### Calculated degree of spin polarisation near the Fermi level and density of states near the Fermi level of crystals that contain oxygen

For 10 crystals that contain oxygen, the degree of spin polarisation near the Fermi level and density of states near the Fermi level were calculated with LDA, using CP2K, and are summarised in the table.

```
crystal             degree of spin polarisation (%)  DOS within 0.2 eV of the Fermi level (states/eV per atom)
TiFeO3 (R3c)                                    100                                                       0.44
FeO (rock salt)                                  98                                                       0.58
TiAlO3 (R3c)                                     97                                                       0.48
TiMnPb2O6 (P4/mmm)                               94                                                       0.15
FeO (zinc blende)                                94                                                       0.84
ZnCuO2 (P-4m2)                                   79                                                       0.45
KYCu2O4 (Amm2)                                   51                                                       0.16
YTiO3 (R3c)                                      50                                                       0.39
MnO (rock salt)                                  30                                                       0.51
Ni2PbO3 (Cmmm)                                   23                                                       0.65
```

For FeO (zinc blende), a density of states near the Fermi level of 0.84 states/eV per atom is obtained, the highest in the table. The lowest, 0.15 states/eV per atom, is obtained for TiMnPb2O6. No clear relation between the density of states near the Fermi level and the degree of spin polarisation near the Fermi level is found in this table. Averaged over the 3 crystals that contain iron, the density of states near the Fermi level is 0.62 states/eV per atom. For the remaining crystals the average is 0.40 states/eV per atom.